**Computed effective hole mass and band gap, crystals of three elements**

Given: the effective hole mass and band gap of 8 crystals of three elements, as calculated with LDA in GPAW. The structures had been relaxed beforehand with a different method, r2SCAN. Unlike the other columns, the mean atomic mass comes from the formula, not from the calculations.

```
crystal,structure,mean atomic mass (u),hole mass (mₑ),band gap (eV)
HfSi5C6,P3m1,32.6,0.79,1.02
Ga5As2P3,C2,59.1,0.15,1.13
TiSiO4,I4_1md,23.3,1.56,1.48
HfZnN2,R-3m,68.0,0.59,1.50
NbBiO4,Cmc2_1,61.0,1.45,2.13
HfSnO4,P-42_1m,60.2,1.70,2.55
YTaO4,Cmmm,55.6,2.30,2.61
Si3SnO8,P3m1,27.6,2.13,3.15
```

As a tendency, the effective hole mass is larger where the band gap is larger. Ga5As2P3 breaks this tendency: its band gap is larger than that of HfSi5C6 (1.13 eV against 1.02 eV), yet its effective hole mass is smaller (0.15 mₑ against 0.79 mₑ). Averaged over the 5 crystals that contain oxygen, the effective hole mass is 1.83 mₑ, against 0.51 mₑ for the others. With almost equal band gap, 1.48 eV for TiSiO4 and 1.50 eV for HfZnN2, the two still differ clearly in effective hole mass, 1.56 mₑ against 0.59 mₑ. The effective hole mass ranges from 0.15 mₑ for Ga5As2P3 to 2.30 mₑ for YTaO4.